Listed here are work function and surface energy for 18 films that contain silicon. The values were obtained from calculations with r2SCAN in GPAW.

| crystal | crystal structure | film | work function (eV) | surface energy (J/m²) |
|---|---|---|---|---|
| MoSi2(11-20) | P6_222 | 3.8 Å | 4.49 | 2.217 |
| W2Si3Ge(010) | Amm2 | 9.1 Å | 4.36 | 2.221 |
| Co2NiSi6(100) | I4/mmm | 5.6 Å | 5.01 | 1.846 |
| PdPtSi2(010) | Pmn2_1 | 11.1 Å | 4.89 | 1.632 |
| TaSi2(11-20) | P6_222 | 4.0 Å | 4.62 | 2.142 |
| WSiGe(100) | I4mm | 6.5 Å | 4.93 | 2.487 |
| Ti2SiGe(100) | Pmn2_1 | 7.3 Å | 3.94 | 1.745 |
| LaRhSi3(100) | I4mm | 8.5 Å | 3.97 | 1.199 |
| NiIrSi2(100) | Pmn2_1 | 3.4 Å | 4.59 | 1.944 |
| NbSiC2(11-20) | R3m | 8.0 Å | 4.00 | 1.815 |
| CoSi(001) | P2_13 | 8.8 Å | 4.54 | 2.075 |
| TiNbSi3Ge(100) | C2 | 8.4 Å | 4.32 | 1.865 |
| SrSi2(110) | I4_1/amd | 10.9 Å | 3.34 | 0.728 |
| CeCu2Si2(100) | I4/mmm | 4.0 Å | 3.81 | 1.704 |
| ZrHfSi2(110) | P4/mmm | 8.0 Å | 4.58 | 1.138 |
| TiSi(100) | Pnma | 9.7 Å | 2.92 | 2.464 |
| NbSi2(0001) | P6_222 | 10.9 Å | 4.05 | 2.397 |
| CrSi2(0001) | P6_422 | 6.3 Å | 4.18 | 1.982 |

WSiGe(100) shows the highest surface energy of the table and SrSi2(110) the lowest. No clear relation between the work function and the surface energy is seen in this table. Values of surface energy of 2.142 J/m² for TaSi2(11-20) and 1.138 J/m² for ZrHfSi2(110) are found, despite nearly equal values of work function of 4.62 eV and 4.58 eV.